**Calculated density, formation energy and mean nearest-neighbour distance for crystals that contain zirconium**

Each row below is one of 16 crystals that contain zirconium, with its density, formation energy and mean nearest-neighbour distance as calculated by the unnamed code using r2SCAN.

| crystal | structure | density (g/cm³) | formation energy (eV/atom) | mean nearest-neighbour distance (Å) |
|---|---|---|---|---|
| Ca2ZrNbO6 | I4/m | 4.689 | −3.249 | 2.11 |
| Zr3V2Ru3Si | P-6 | 7.932 | −0.431 | 2.59 |
| Zr3CN | R-3 | 6.651 | −1.173 | 2.29 |
| Zr12MnNiTe4 | P-62m | 7.462 | −0.596 | 2.81 |
| Zr2AlN | P6_3/mmc | 5.656 | −1.211 | 2.45 |
| Zr2GeSnO8 | I-4 | 6.314 | −2.767 | 1.92 |
| ScZrN2 | P4/mmm | 5.829 | −2.119 | 2.27 |
| Zr2SiSnO8 | P-1 | 5.624 | −2.913 | 1.91 |
| Zr3Hf2VN6 | C2 | 9.264 | −1.769 | 2.23 |
| ZrHfAl4 | F-43m | 6.026 | −0.560 | 2.79 |
| ZrWN2 | P-3m1 | 11.387 | −0.864 | 2.22 |
| ZrSi4GeO12 | C222 | 2.754 | −2.838 | 1.64 |
| ZrNbV4 | Cm | 6.820 | 0.022 | 2.65 |
| ZrNbN | P3m1 | 7.373 | −1.162 | 2.22 |
| ZrHf2SiO8 | R3m | 8.259 | −3.169 | 2.04 |
| ZrMoN2 | P-3m1 | 8.062 | −0.942 | 2.22 |

The largest mean nearest-neighbour distance in this set belongs to Zr12MnNiTe4 (2.81 Å). The smallest belongs to ZrSi4GeO12 (1.64 Å). Crystals with a higher formation energy tend to have a larger mean nearest-neighbour distance as well, though not in every case. The trend does not hold for ZrWN2 and Zr2AlN. ZrWN2 has a higher formation energy than Zr2AlN (−0.864 eV/atom and −1.211 eV/atom). Its mean nearest-neighbour distance of 2.22 Å is still smaller than the 2.45 Å of Zr2AlN.